Elastic constant C12, Debye temperature, formation energy and Young's modulus for a set of crystals that contain carbon

For 17 crystals that contain carbon, the elastic constant C12, Debye temperature, formation energy and Young's modulus given here were calculated with SevenNet-0, using SevenNet 0.13.0.

```
crystal            C12 (GPa)  elastic Debye temperature (K)  formation energy (eV/atom)  Young's modulus (GPa)
MoC (rock salt)          295                         323.08                      0.0344                 107.65
TiNbC2 (P4/mmm)          252                         693.14                     -0.7540                 347.43
Hf2VCN2 (P-3m1)          227                         365.25                     -1.2416                 182.20
Si3PbC4 (R3m)            210                         476.00                      0.8778                 164.80
NbVCN (P3m1)             194                         596.38                     -0.5505                 273.94
V6CN2 (P312)             182                         532.30                     -0.8472                 198.86
ZrWC (P3m1)              177                         341.19                     -0.3827                 184.43
SiCO4 (F-43m)            169                         788.36                     -1.7385                 180.07
HfTiC2 (R3m)             153                         290.24                     -0.2627                  88.66
Si7GeC8 (P3m1)           143                         872.43                     -0.1882                 300.04
TaNbSiC (R3m)            142                         366.60                     -0.5866                 174.71
HfSi2C3 (P3m1)           140                         444.70                     -0.2017                 156.53
SnC (zinc blende)        125                         436.13                      0.7368                 190.65
Hf2Nb2C3 (I4/mmm)        120                         431.43                     -0.6781                 254.22
TiNbC (P3m1)             115                         459.43                     -0.6606                 177.64
ScNbInC (P6_3mc)          95                         321.49                     -0.6017                 106.59
Mg6Cd2CN (P4/mmm)         49                         340.43                     -0.1032                  70.01
```

- Crystals with a higher Young's modulus mostly also have a higher Debye temperature.
- Not every pair follows the pattern. For ZrWC and Si3PbC4, the Young's moduli are 184.43 GPa and 164.80 GPa, so ZrWC has the higher Young's modulus, yet the Debye temperatures are 341.19 K and 476.00 K, and the Debye temperature of ZrWC is the lower one.
- SiCO4 and TiNbC have nearly the same Young's modulus, 180.07 GPa and 177.64 GPa, but clearly different Debye temperatures, 788.36 K and 459.43 K.
- TiNbC2 shows the highest Young's modulus in the table (347.43 GPa), while the lowest belongs to Mg6Cd2CN (70.01 GPa).